### Table of change in volume per atom, distance to the site's neighbours and substitution energy across point defects in crystals that contain tellurium

This memo covers 10 point defects in crystals that contain tellurium. Their change in volume per atom, distance to the site's neighbours and substitution energy come from r2SCAN calculations run in VASP 6.6.1 and are given in the table that follows.

```
crystal	crystal structure	defect	change in volume (%)	mean distance to neighbours (Å)	substitution energy (eV)
Ge4Te3Se	Cm	Sb-doped, cell of 24 atoms	-1.45	2.932	0.58
NbAu3Te4	P-43m	Pb-doped, cell of 32 atoms	6.42	3.054	1.53
Be3Te2S	Cc	B-doped, cell of 36 atoms	-1.19	2.017	3.62
ScCuTeS	Pmm2	Pb-doped, cell of 32 atoms	3.87	2.689	4.21
Li2Cu2TeSe	P4mm	Br-doped, cell of 24 atoms	-0.07	2.897	0.36
InAuTe2	R3m	Sb-doped, cell of 28 atoms	0.29	2.639	0.18
LaTe	rock salt	Cl-doped, cell of 32 atoms	-1.37	3.167	0.47
HgCdTe2	P3m1	Au-doped, cell of 36 atoms	-1.10	2.730	0.78
InTe	rock salt	Sn-doped, cell of 32 atoms	0.45	3.138	0.38
RuTe2	Pa-3	I-doped, cell of 24 atoms	0.30	2.777	0.95
```

Knowing the change in volume per atom of a crystal in this set does not tell you much about its substitution energy. The defects are neutral, and their energies are for atoms exchanged with the pure elements.